# Table of density of states near the Fermi level and maximum atomic spin moment: crystals of two elements

For 6 crystals of two elements, the density of states near the Fermi level and maximum atomic spin moment given here were computed at the LDA level using Quantum ESPRESSO. Structural relaxation was carried out beforehand with PBEsol, and the resulting structures were used without further change.

```
crystal,structure,DOS within 0.2 eV of the Fermi level (states/eV per atom),max. spin moment of an atom (μB)
Mn2Sb,P4/nmm,1.1,2.7
FeNi,P4/nmm,1.0,2.3
CoPt,WC type,1.0,1.9
MnSi,P2_13,0.9,0.7
Ni3Cu4,I4/mmm,0.9,0.4
Ti2Co,I4/mmm,0.9,0.0
```

The maximum atomic spin moments range from 0.0 μB for Ti2Co to 2.7 μB for Mn2Sb. There is a general tendency for the density of states near the Fermi level to increase along with the maximum atomic spin moment, with some departures from it.